# Crystals of space group P3m1: mean nearest-neighbour distance and minimum optical phonon frequency

The data set covers 19 crystals of space group P3m1. For each crystal it gives mean nearest-neighbour distance and minimum optical phonon frequency, calculated with PBE using the unnamed plane-wave code.

```json
[
  {"crystal": "Al2BN3", "mean nearest-neighbour distance (Å)": 1.730, "min. optical phonon at Γ (cm⁻¹)": 177.99},
  {"crystal": "TiMnSbAs", "mean nearest-neighbour distance (Å)": 2.598, "min. optical phonon at Γ (cm⁻¹)": 145.65},
  {"crystal": "MgZnO2", "mean nearest-neighbour distance (Å)": 1.995, "min. optical phonon at Γ (cm⁻¹)": 129.22},
  {"crystal": "ScAl2InN4", "mean nearest-neighbour distance (Å)": 1.973, "min. optical phonon at Γ (cm⁻¹)": 84.94},
  {"crystal": "Si3SnC2", "mean nearest-neighbour distance (Å)": 1.995, "min. optical phonon at Γ (cm⁻¹)": 81.26},
  {"crystal": "Sc2GaInN4", "mean nearest-neighbour distance (Å)": 2.065, "min. optical phonon at Γ (cm⁻¹)": 74.41},
  {"crystal": "Al3Ga5N8", "mean nearest-neighbour distance (Å)": 1.931, "min. optical phonon at Γ (cm⁻¹)": 65.37},
  {"crystal": "Ga3As2P", "mean nearest-neighbour distance (Å)": 2.434, "min. optical phonon at Γ (cm⁻¹)": 56.61},
  {"crystal": "Ga5InAsP5", "mean nearest-neighbour distance (Å)": 2.404, "min. optical phonon at Γ (cm⁻¹)": 42.04},
  {"crystal": "SiGe2Sn", "mean nearest-neighbour distance (Å)": 2.510, "min. optical phonon at Γ (cm⁻¹)": 41.23},
  {"crystal": "Sr3SiSe", "mean nearest-neighbour distance (Å)": 3.119, "min. optical phonon at Γ (cm⁻¹)": 40.46},
  {"crystal": "SiGe11", "mean nearest-neighbour distance (Å)": 2.473, "min. optical phonon at Γ (cm⁻¹)": 39.26},
  {"crystal": "Ge11Sn", "mean nearest-neighbour distance (Å)": 2.515, "min. optical phonon at Γ (cm⁻¹)": 34.24},
  {"crystal": "GaIn2As2N", "mean nearest-neighbour distance (Å)": 2.374, "min. optical phonon at Γ (cm⁻¹)": 27.26},
  {"crystal": "Ge13Sn3", "mean nearest-neighbour distance (Å)": 2.533, "min. optical phonon at Γ (cm⁻¹)": 26.72},
  {"crystal": "CdS", "mean nearest-neighbour distance (Å)": 2.566, "min. optical phonon at Γ (cm⁻¹)": 20.60},
  {"crystal": "Pb6TeSe5", "mean nearest-neighbour distance (Å)": 3.055, "min. optical phonon at Γ (cm⁻¹)": 18.71},
  {"crystal": "Cd3Hg3Se5S", "mean nearest-neighbour distance (Å)": 2.668, "min. optical phonon at Γ (cm⁻¹)": 17.17},
  {"crystal": "Cd4Hg2TeS5", "mean nearest-neighbour distance (Å)": 2.592, "min. optical phonon at Γ (cm⁻¹)": 15.59}
]
```

The mean nearest-neighbour distance ranges from 1.730 Å for Al2BN3 to 3.119 Å for Sr3SiSe. Crystals with a larger mean nearest-neighbour distance mostly have a lower minimum optical phonon frequency. Compare TiMnSbAs with GaIn2As2N. The mean nearest-neighbour distance of TiMnSbAs, 2.598 Å, is larger than the 2.374 Å of GaIn2As2N. The minimum optical phonon frequency of TiMnSbAs, 145.65 cm⁻¹, is higher than the 27.26 cm⁻¹ of GaIn2As2N. This goes against the tendency.